**Table of change in volume per atom and distance to the site's neighbours for point defects in crystals that contain carbon**

Below, 9 point defects in crystals that contain carbon are listed together with their change in volume per atom and distance to the site's neighbours. All values were obtained from calculations with PBEsol in VASP 6.6.1.

| crystal | crystal structure | defect | change in volume (%) | mean distance to neighbours (Å) |
|---|---|---|---|---|
| Ta3NbC3 | R3m | 16.7% Sn | 6.19 | 2.6334 |
| Si5Ge4C | Imm2 | 25% Bi | 7.40 | 2.6717 |
| Nb2SnC | P6_3/mmc | 12.5% O | -0.08 | 2.2005 |
| TaC | I4/mmm | N-doped, −1.6% biaxial strain in the (001) plane, cell of 32 atoms | -0.07 | 2.2666 |
| TiTaC2 | R-3m | 7.14% S | 3.17 | 2.3796 |
| MoC | WC type | 12.5% Fe | -2.66 | 2.1352 |
| Hf4CN2 | I-4m2 | Cl-doped, cell of 35 atoms | 2.60 | 2.4636 |
| Ti2SnC | P6_3/mmc | 25% B, +1.6% biaxial strain in the (0001) plane | 0.62 | 2.1811 |
| Ti2CN | Pmm2 | 12.5% O | -0.62 | 2.1899 |

A larger distance to the site's neighbours is in general accompanied by a larger change in volume per atom. One departure is seen for Nb2SnC with 12.5% O, whose distance to the site's neighbours of 2.2005 Å is larger than the 2.1811 Å of Ti2SnC with 25% B, while its change in volume per atom of -0.08 % is smaller than the 0.62 % of Ti2SnC with 25% B. Values of distance to the site's neighbours extend from 2.1352 Å, calculated for MoC with 12.5% Fe, up to 2.6717 Å, calculated for Si5Ge4C with 25% Bi.